## Table of density of states near the Fermi level, work function, mean nearest-neighbour distance and surface energy for films that contain palladium

Included here are 8 films that contain palladium, each with its density of states near the Fermi level, work function, mean nearest-neighbour distance and surface energy. The calculations were carried out in the unnamed code at the PBEsol level.

```
crystal          crystal structure    film  DOS within 0.2 eV of the Fermi level (states/eV per atom)  work function (eV)  mean nearest-neighbour distance (Å)  surface energy (J/m²)
GaNiPdAs(100)               Pmn2_1   7.0 Å                                                      0.504                4.75                               2.3609                  1.357
Pd2Ge(10-10)                 P-62m  11.6 Å                                                      0.293                4.80                               2.4841                  1.565
Pd2Si(10-10)                 P-62m  11.2 Å                                                      0.259                4.84                               2.4089                  1.725
PdPtSi2(010)                Pmc2_1   6.0 Å                                                      0.519                4.94                               2.3719                  2.193
Ni4PdPt2(11-20)                R3m   4.0 Å                                                      1.766                4.94                               2.4127                  2.301
Ag2Pd7(10-11)                P-31m  10.6 Å                                                      1.512                4.95                               2.6916                  1.806
PdSe(11-20)              NiAs type   7.6 Å                                                      0.573                5.07                               2.5239                  0.625
PdPt(101)                   P4/mmm  13.5 Å                                                      1.934                5.60                               2.7332                  1.789
```

- Crystals with a larger mean nearest-neighbour distance generally also have a larger work function, although the pattern is not without exceptions.
- Pd2Ge(10-10) and PdPtSi2(010) go against this tendency. The mean nearest-neighbour distance of Pd2Ge(10-10) is larger (2.4841 Å compared with 2.3719 Å), but its work function, at 4.80 eV, is smaller than the 4.94 eV of PdPtSi2(010).
- Across the set, mean nearest-neighbour distance ranges from 2.3609 Å for GaNiPdAs(100) to 2.7332 Å for PdPt(101).